### Calculated maximum gap near the Fermi level, change in volume per atom, maximum atomic spin moment and distance to the site's neighbours of point defects in crystals that contain oxygen

Calculated maximum gap near the Fermi level, change in volume per atom, maximum atomic spin moment and distance to the site's neighbours (method r2SCAN, code VASP) are tabulated for 15 point defects in crystals that contain oxygen.

| crystal | crystal structure | defect | max. gap near the Fermi level (eV) | change in volume (%) | max. spin moment of an atom (μB) | mean distance to neighbours (Å) |
|---|---|---|---|---|---|---|
| LiIO3 | P6_3 | Cd-doped, cell of 30 atoms | 3.7 | 6.282 | 0.06 | 2.298 |
| YPO4 | I4_1/amd | Ge-doped, cell of 36 atoms | 6.2 | 2.405 | 0.10 | 1.739 |
| BiVO4 | I4_1/amd | W-doped, cell of 36 atoms | 2.7 | 2.236 | 0.37 | 1.780 |
| Al2SiO5 | Pnma | Zn-doped, cell of 32 atoms | 5.4 | 2.160 | 0.17 | 2.028 |
| Ba2ZnGe2O7 | P-42_1m | Sb-doped, cell of 24 atoms | 1.6 | 1.728 | 0.20 | 1.972 |
| SiO2 | P6_322 | Fe-doped, cell of 36 atoms | 2.4 | 1.289 | 3.45 | 1.784 |
| LiTaO3 | R3c | 8.33% N | 1.6 | 1.198 | 0.56 | 2.146 |
| LaY2Sc3O9 | Cm | Ca-doped, cell of 30 atoms | 3.6 | 0.927 | 0.52 | 2.457 |
| CaMoO4 | I4_1/a | 6.25% N | 2.0 | 0.810 | 0.53 | 1.838 |
| Ba2SrSn3O9 | P-3m1 | N-doped, cell of 30 atoms | 0.7 | 0.766 | 0.58 | 2.097 |
| Ba2MgWO6 | Fm-3m | Cu-doped, cell of 40 atoms | 1.7 | -0.002 | 0.65 | 2.124 |
| LuAl2BiO6 | R3 | Sn-doped, cell of 40 atoms | 1.4 | -0.321 | 0.37 | 2.281 |
| MgZn5O6 | C222 | Cu-doped, cell of 24 atoms | 0.4 | -0.421 | 0.66 | 1.978 |
| GaInO3 | R32 | Mg-doped, cell of 40 atoms | 2.5 | -1.160 | 0.07 | 2.125 |
| SrBi2O6 | P-31m | Ti-doped, cell of 27 atoms | 1.6 | -2.312 | 0.14 | 1.976 |

The change in volume per atom ranges from -2.312 % for Ti-doped SrBi2O6 to 6.282 % for Cd-doped LiIO3. Across the table, change in volume per atom and maximum gap near the Fermi level largely rise together. Sb-doped Ba2ZnGe2O7 and Mg-doped GaInO3 do not follow this: Sb-doped Ba2ZnGe2O7 has the larger change in volume per atom (1.728 % against -1.160 %), but its maximum gap near the Fermi level is smaller (1.6 eV against 2.5 eV).